The table below lists the surface energy, mean nearest-neighbour distance and maximum atomic spin moment of 7 films that contain copper, all calculated with PBEsol in GPAW 26.7.0.

```
crystal           crystal structure   film  surface energy (J/m²)  mean nearest-neighbour distance (Å)  max. spin moment of an atom (μB)
Rb2CuBr2Cl2(100)               Cmce  8.1 Å                  0.061                               2.6353                              0.47
Na2CuF4(010)                 P2_1/c  4.6 Å                  0.334                               2.0008                              0.69
CoCu(11-20)                    R-3m  7.4 Å                  2.346                               2.3779                              1.79
AlCoCu(110)            half-Heusler  3.9 Å                  1.443                               2.3660                              0.74
Co2NiCu(100)                 I4/mmm  5.1 Å                  2.578                               2.4157                              1.84
NiCu(001)                    P4/nmm  7.0 Å                  1.819                               2.4512                              0.44
CoNiCu(100)                    Imm2  6.2 Å                  2.492                               2.3765                              1.86
```

In terms of surface energy, the table spans from Rb2CuBr2Cl2(100), at 0.061 J/m², up to Co2NiCu(100), at 2.578 J/m². On the whole, the surface energy is higher where the maximum atomic spin moment is larger, although the trend is not strict. Not every pair follows this pattern. Although Na2CuF4(010) has a larger maximum atomic spin moment than NiCu(001), 0.69 μB versus 0.44 μB, its surface energy of 0.334 J/m² is lower than that of NiCu(001), which is 1.819 J/m². For the 4 entries that contain cobalt, the mean surface energy comes to 2.215 J/m². The other entries average 0.738 J/m².